Calculations with r2SCAN+D3(BJ) in VASP gave the mean nearest-neighbour distance and density shown here. The table contains 6 crystals that contain tungsten. No calculation was needed for the mean atomic mass. The formula determines it.

```
crystal           mean atomic mass (u)  mean nearest-neighbour distance (Å)  density (g/cm³)
ReW3S8 (P-6m2)                   82.85                                 2.40            7.671
TaNbW2Se8 (Pmm2)                106.11                                 2.56            8.267
TaWSe3S (Pm)                    105.63                                 2.49            8.461
WSeS (R3m)                       98.29                                 2.45            8.495
W2Se3S (Pmm2)                   106.11                                 2.49            8.849
TaW3Se8 (Imm2)                  113.69                                 2.54            9.050
```

The mean nearest-neighbour distance ranges from 2.40 Å for ReW3S8 to 2.56 Å for TaNbW2Se8. A higher mean atomic mass tends to go with a larger mean nearest-neighbour distance. The rule does not hold for every pair. TaW3Se8 and TaNbW2Se8 form an exception. The mean atomic mass of TaW3Se8 is 113.69 u, against 106.11 u for TaNbW2Se8. The mean nearest-neighbour distance of TaW3Se8 is 2.54 Å, which is smaller than the 2.56 Å of TaNbW2Se8.